Using CP2K 2026.2, the minimum direct gap and effective electron mass of 12 crystals that contain gallium were calculated with LDA. The results are set out in the table below.

```
crystal      structure  minimum direct gap (eV)  electron mass (mₑ)
GaBSbAs            R3m                     0.89               0.287
AlGa2Sb3         I-4m2                     0.50               0.036
Y2GaAsN4            Pm                     0.89               2.615
Sc2GaAsN4           Pm                     1.26               0.474
GaB2P3            Imm2                     0.65               0.316
Ga3As2P           Imm2                     0.82               0.051
Al2Ga2SbAs3         Pm                     0.69               0.083
AlGa5As6            Pm                     0.63               0.038
ScAlGaInN4          Cm                     1.98               0.507
Al5GaP6           P3m1                     2.12               0.321
AlGa2InAs4          Pm                     0.48               0.036
ScAl2GaO6           R3                     4.62               0.477
```

Looking down the column for minimum direct gap, we find the largest value for ScAl2GaO6 (4.62 eV) and the smallest for AlGa2InAs4 (0.48 eV). There is a tendency for effective electron mass and minimum direct gap to go together: a larger effective electron mass generally comes with a larger minimum direct gap.

The tendency has exceptions. One is Y2GaAsN4, which has a larger effective electron mass than Al5GaP6 (2.615 mₑ against 0.321 mₑ) but a minimum direct gap of 0.89 eV, smaller than the 2.12 eV of Al5GaP6. The mean minimum direct gap is 2.62 eV for the 3 crystals that contain scandium and 0.85 eV for the rest of the table.